### Table of ionisation energy, minimum direct gap and electron affinity for films with (10-10) faces

Below are 7 films with (10-10) faces with their ionisation energy, minimum direct gap and electron affinity. The values come from r2SCAN+D4 calculations in VASP. Structural relaxation had been carried out beforehand with r2SCAN.

```
crystal         crystal structure              film  ionisation energy (eV)  minimum direct gap (eV)  electron affinity (eV)
HgS(10-10)               wurtzite            10.8 Å                   5.745                     0.71                   5.036
BP(10-10)                wurtzite             8.3 Å                   5.301                     1.99                   4.394
CdSe(10-10)              wurtzite             7.5 Å                   5.964                     1.73                   4.233
CdTe(10-10)              wurtzite            15.9 Å                   5.538                     1.55                   3.985
Al5GaN6(10-10)               P31m            14.1 Å                   6.017                     3.49                   2.523
CsCdBr3(10-10)           P6_3/mmc            19.8 Å                   6.079                     3.66                   2.422
SiC(10-10)               wurtzite  10.7 Å, H-capped                   5.123                     3.50                   1.991
```

Where the minimum direct gap is larger, the electron affinity is mostly smaller. BP(10-10) and CdTe(10-10) go against this: BP(10-10) has the larger minimum direct gap (1.99 eV against 1.55 eV), yet its electron affinity is larger (4.394 eV against 3.985 eV). At 5.036 eV, the electron affinity of HgS(10-10) is the largest in the table. That of SiC(10-10), 1.991 eV, is the smallest.